Using the unnamed code with HSE06, I obtained the electron affinity, band gap and ionisation energy of 8 films with (11-20) faces, listed in the table below. Prior to these calculations, the crystal structures were relaxed with LDA.

```
crystal          crystal structure                    film  electron affinity (eV)  band gap (eV)  ionisation energy (eV)
MgSnN2(11-20)                  R3m                  10.1 Å                    4.32            1.2                     5.5
GaSb(11-20)                      –  8 Å, Sb at the surface                    3.65            1.5                     5.1
Si2Ge3Sn(11-20)               P3m1         8.0 Å, H-capped                    3.12            1.8                     4.9
Ga2SbAs(11-20)                   –  8 Å, As at the surface                    3.63            1.8                     5.4
Ga2SbP(11-20)                    –   8 Å, P at the surface                    3.68            1.9                     5.6
In2S3(11-20)                   R-3                   6.5 Å                    4.22            2.8                     7.0
Zn2AsBr(11-20)                 R3m                   4.0 Å                    2.91            3.3                     6.2
ScInO3(11-20)                  R-3                  10.7 Å                    3.60            3.9                     7.5
```

In this set, the band gap is largest for ScInO3(11-20) and smallest for MgSnN2(11-20). Looking at the ionisation energies and band gaps together, a higher ionisation energy is mostly accompanied by a larger band gap. This does not hold for MgSnN2(11-20) and Si2Ge3Sn(11-20). Although the ionisation energy of MgSnN2(11-20) is higher (5.5 eV compared with 4.9 eV), its band gap of 1.2 eV is smaller than the 1.8 eV of Si2Ge3Sn(11-20).